The Fermi velocity and density of states near the Fermi level of 6 elemental crystals are given below. These values come from calculations with rSCAN in GPAW. The crystal structures were relaxed beforehand with r2SCAN.

| crystal | mean Fermi velocity (×10⁵ m/s) | DOS within 0.2 eV of the Fermi level (states/eV per atom) |
|---|---|---|
| Re (hcp) | 5.7 | 0.81 |
| Rh (fcc) | 6.3 | 1.26 |
| Te (Pm-3m) | 15.7 | 0.56 |
| Al (fcc) | 14.9 | 0.37 |
| Au (fcc) | 14.3 | 0.27 |
| Pt (fcc) | 4.2 | 1.78 |

Look at the column for the density of states near the Fermi level. Its largest entry, 1.78 states/eV per atom, is that of Pt. Its smallest entry, 0.27 states/eV per atom, is that of Au. There is a general trend between the Fermi velocity and the density of states near the Fermi level. It is not strict, but a higher Fermi velocity mostly means a lower density of states near the Fermi level. An exception to the trend: Te has a higher Fermi velocity than Au (15.7 ×10⁵ m/s against 14.3 ×10⁵ m/s), but a higher density of states near the Fermi level (0.56 states/eV per atom against 0.27 states/eV per atom).